Here we look at 8 crystals of space group Fm-3m. Their transverse speed of sound, lattice parameter a and shear modulus were calculated with GFN1-xTB in tblite and are given in the table.

| crystal | transverse speed of sound (km/s) | a (Å) | shear modulus (GPa) |
|---|---|---|---|
| Pt7Sn | 0.85 | 8.1057 | 13.28 |
| Ir7Sb | 2.47 | 7.6801 | 131.01 |
| AlPd7 | 1.42 | 7.8998 | 21.01 |
| Ir7W | 2.48 | 7.8754 | 127.74 |
| Rh7Sn | 2.89 | 7.6433 | 104.11 |
| Rh7W | 2.80 | 7.7275 | 102.15 |
| TiIr7 | 2.63 | 7.8220 | 133.43 |
| TiRh7 | 3.04 | 7.6830 | 104.08 |

TiRh7 has the highest transverse speed of sound here, 3.04 km/s, while Pt7Sn has the lowest transverse speed of sound, 0.85 km/s. The lattice parameter a and the transverse speed of sound mostly move in opposite directions here. Rh7W and Ir7Sb go against this. Although Rh7W has the larger lattice parameter a of the two, 7.7275 Å against 7.6801 Å, its transverse speed of sound is higher, 2.80 km/s against 2.47 km/s.